**Formation energy and density of states near the Fermi level across crystals that contain carbon**

Take 12 crystals that contain carbon. Their formation energy and density of states near the Fermi level, as listed below, were obtained from optB88-vdW calculations in CP2K.

```json
[
  {"crystal": "TaNb2C3", "structure": "Amm2", "formation energy (eV/atom)": -0.2786, "DOS within 0.2 eV of the Fermi level (states/eV per atom)": 0.81},
  {"crystal": "Hf2Si3C5", "structure": "R3m", "formation energy (eV/atom)": 0.3379, "DOS within 0.2 eV of the Fermi level (states/eV per atom)": 0.26},
  {"crystal": "HfNb2CN2", "structure": "P3m1", "formation energy (eV/atom)": -1.3062, "DOS within 0.2 eV of the Fermi level (states/eV per atom)": 0.42},
  {"crystal": "Ti2NbMoC4", "structure": "R3m", "formation energy (eV/atom)": -0.6756, "DOS within 0.2 eV of the Fermi level (states/eV per atom)": 0.40},
  {"crystal": "HfTaCN", "structure": "R3m", "formation energy (eV/atom)": -1.4017, "DOS within 0.2 eV of the Fermi level (states/eV per atom)": 0.30},
  {"crystal": "Sn5C3", "structure": "Cm", "formation energy (eV/atom)": 1.0148, "DOS within 0.2 eV of the Fermi level (states/eV per atom)": 0.23},
  {"crystal": "WMoC", "structure": "R3m", "formation energy (eV/atom)": -0.0831, "DOS within 0.2 eV of the Fermi level (states/eV per atom)": 0.52},
  {"crystal": "TaNbC2", "structure": "P-6m2", "formation energy (eV/atom)": -0.6078, "DOS within 0.2 eV of the Fermi level (states/eV per atom)": 0.40},
  {"crystal": "Hf2NbCN2", "structure": "Imm2", "formation energy (eV/atom)": -1.5653, "DOS within 0.2 eV of the Fermi level (states/eV per atom)": 0.31},
  {"crystal": "ZrTaCN", "structure": "R3m", "formation energy (eV/atom)": -1.3397, "DOS within 0.2 eV of the Fermi level (states/eV per atom)": 0.31},
  {"crystal": "Ta3AlC", "structure": "Pm-3m", "formation energy (eV/atom)": -0.1589, "DOS within 0.2 eV of the Fermi level (states/eV per atom)": 1.40},
  {"crystal": "MoSiC2", "structure": "R3m", "formation energy (eV/atom)": 0.2212, "DOS within 0.2 eV of the Fermi level (states/eV per atom)": 0.42}
]
```

Now compare the formation energy with the density of states near the Fermi level. In this table there is no clear relation between them. Now split the table. 4 crystals contain nitrogen. Their mean formation energy is -1.4032 eV/atom. The others average -0.0288 eV/atom. Sn5C3 has the highest formation energy here, 1.0148 eV/atom. Hf2NbCN2 has the lowest, -1.5653 eV/atom.